Listed are 9 arsenic interstitials in crystals that contain arsenic with their maximum shift of a host atom and defect formation energy, all computed at the PBEsol level in VASP 6.6.1.

```
crystal	crystal structure	defect	max. shift of a host atom (Å)	defect formation energy (eV)
CuAsS	Pnma	As interstitial, cell of 25 atoms	1.606	2.228
Al3Ga2Sb2As3	R3m	As interstitial, cell of 31 atoms	1.425	2.165
InAs	zinc blende	As interstitial, cell of 33 atoms	1.381	2.571
AlInAs2	P-4m2	As interstitial, cell of 33 atoms	1.347	2.680
Al2Ga5As7	R3m	As interstitial, cell of 43 atoms	1.293	2.979
Al4Sb3As	P-43m	As interstitial, cell of 33 atoms	1.290	2.150
GaInSbAs	Pmm2	As interstitial, cell of 33 atoms	1.238	1.911
CdCoAs	P4/nmm	As interstitial, cell of 25 atoms	1.164	2.183
AlGa2As3	P3m1	As interstitial, cell of 25 atoms	0.990	3.292
```

The maximum shift of a host atom and the defect formation energy show no clear relation in this table.